In the table, 10 aluminium vacancies in crystals that contain antimony appear with their outward shift of the neighbours, maximum gap near the Fermi level and maximum shift of a host atom. Each value was calculated with PBEsol in VASP 6.6.1.

| crystal | crystal structure | defect | mean outward shift of neighbours (Å) | max. gap near the Fermi level (eV) | max. shift of a host atom (Å) |
|---|---|---|---|---|---|
| AlSb | wurtzite | Al vacancy, −0.75% biaxial strain in the (0001) plane, cell of 35 atoms | -0.320 | 0.84 | 0.404 |
| Al2InSb3 | I-4m2 | Al vacancy, cell of 29 atoms | -0.370 | 0.57 | 0.439 |
| Al4Sb3P | P-43m | Al vacancy, cell of 31 atoms | -0.299 | 0.56 | 0.388 |
| Al4InSb5 | R3m | Al vacancy (site 1 of 4), cell of 29 atoms | -0.321 | 0.56 | 0.358 |
| Al5GaSb6 | Pm | Al vacancy (site 4 of 5), cell of 23 atoms | -0.273 | 0.54 | 0.350 |
| Al6SbAs3P2 | Cm | Al vacancy (site 1 of 4), cell of 35 atoms | 0.000 | 0.39 | 0.771 |
| GaAlSb2 | P-4m2 | Al vacancy, cell of 31 atoms | -0.349 | 0.35 | 0.360 |
| Al3In2Sb3As2 | Cm | Al vacancy (site 1 of 3), cell of 29 atoms | -0.330 | 0.30 | 0.475 |
| Al2GaSb2As | Imm2 | Al vacancy, cell of 29 atoms | -0.377 | 0.27 | 0.460 |
| AlGa2Sb3 | I-4m2 | Al vacancy, −1% biaxial strain in the (001) plane, cell of 29 atoms | -0.375 | 0.25 | 0.386 |

Reading down the column, we found the largest maximum shift of a host atom for the Al vacancy in Al6SbAs3P2 (0.771 Å) and the smallest maximum shift of a host atom for the Al vacancy in Al5GaSb6 (0.350 Å). Comparing the columns for maximum gap near the Fermi level and maximum shift of a host atom revealed no clear tendency in either direction. Taking only the 3 crystals that contain arsenic, we obtained a mean maximum shift of a host atom of 0.569 Å, compared with 0.384 Å for all others.